This table covers 7 films with (110) faces. The electron affinity and minimum direct gap shown for each were computed with PBEsol, and the runs were done in CP2K. All calculations start from structures relaxed with HSE06.

| crystal | crystal structure | film | electron affinity (eV) | minimum direct gap (eV) |
|---|---|---|---|---|
| LaNbO4(110) | C2/c | 9.8 Å | 1.249 | 4.082 |
| La2SeNF(110) | C2/m | 11.4 Å | 2.598 | 2.045 |
| Ca2Ge3O8(110) | C2/m | 5.1 Å | 3.911 | 3.195 |
| SrGeF6(110) | Fm-3m | 8.9 Å | 3.091 | 4.529 |
| Mg2V2O7(110) | C2/m | 15.1 Å | 4.723 | 2.851 |
| LaTaO4(110) | Cmc2_1 | 3.8 Å | 1.716 | 4.214 |
| Ba2Sn3O8(110) | C2/m | 17.1 Å | 2.997 | 2.040 |

The electron affinity is largest for Mg2V2O7(110), with 4.723 eV, and smallest for LaNbO4(110), with 1.249 eV. We see no clear trend linking the minimum direct gap to the electron affinity in this set. The mean electron affinity is 1.854 eV for the 3 crystals that contain lanthanum and 3.680 eV for all others.